## Density and volume per atom for crystals of two elements

The table lists density and volume per atom for 8 crystals of two elements, calculated with BLYP in the unnamed plane-wave code. Mean atomic mass is fixed by the formula, so it is not a result of these calculations.

| crystal | structure | mean atomic mass (u) | density (g/cm³) | volume per atom (Å³) |
|---|---|---|---|---|
| PbTe | CsCl type | 167 | 7.9 | 35.10 |
| AlIr | CsCl type | 110 | 12.8 | 14.20 |
| SrCd | CsCl type | 100 | 4.6 | 35.73 |
| GaAs | zinc blende | 72 | 4.8 | 25.17 |
| GaAs | Pmmm | 72 | 5.4 | 22.30 |
| BP | zinc blende | 21 | 2.9 | 12.14 |
| SiC | wurtzite | 20 | 3.1 | 10.73 |
| LiF | rock salt | 13 | 2.5 | 8.51 |

The volume per atom and the mean atomic mass tend to rise together: a larger volume per atom mostly comes with a higher mean atomic mass. GaAs (zinc blende) does not fit this trend. Its volume per atom is larger than that of AlIr (25.17 Å³ against 14.20 Å³), yet its mean atomic mass is lower (72 u against 110 u).

The largest volume per atom belongs to SrCd (35.73 Å³), the smallest to LiF (8.51 Å³). PbTe and SrCd match in volume per atom (35.10 Å³ against 35.73 Å³) but not in mean atomic mass (167 u against 100 u).